## Mean nearest-neighbour distance and density for a set of crystals that contain iridium

Below are calculated values of mean nearest-neighbour distance and density for 12 crystals that contain iridium. The calculations used PET-OMAD-S in UPET 0.3.1. The column of mean atomic mass comes from the formula, not from the calculations.

```
crystal      structure  mean atomic mass (u)  mean nearest-neighbour distance (Å)  density (g/cm³)
CoNi5Ir2Si8         Pm                 60.09                               2.2885              8.0
Cu6PtIr3         P-6m2                115.30                               2.5607             14.9
BaSrIrO4          I4mm                 68.74                               2.1520              8.0
IrS2              Pa-3                 85.45                               2.3406              9.3
IrSi2         fluorite                 82.80                               2.4562              9.0
PtIr            P4/mmm                193.65                               2.7363             22.1
Ir2B3             C2/m                 83.37                               2.0200             14.1
Ga6AgIr          P-6m2                 89.80                               2.5725              8.8
CuIr2           I4/mcm                149.33                               2.3884             18.5
PtIr              R-3m                193.65                               2.7353             22.1
TiIrO4            Cmmm                 50.68                               1.9690              8.0
PtIr7             Fmm2                192.58                               2.6973             22.6
```

The mean nearest-neighbour distance is largest for PtIr (P4/mmm), with 2.7363 Å. It is smallest for TiIrO4, with 1.9690 Å. Crystals with a larger mean nearest-neighbour distance mostly have a higher mean atomic mass as well. The tendency has exceptions. CoNi5Ir2Si8 and Ir2B3 do not fit the tendency. The mean nearest-neighbour distance is 2.2885 Å for CoNi5Ir2Si8 and 2.0200 Å for Ir2B3. The mean atomic mass is 60.09 u for CoNi5Ir2Si8 and 83.37 u for Ir2B3, so the mean atomic mass of CoNi5Ir2Si8 is lower.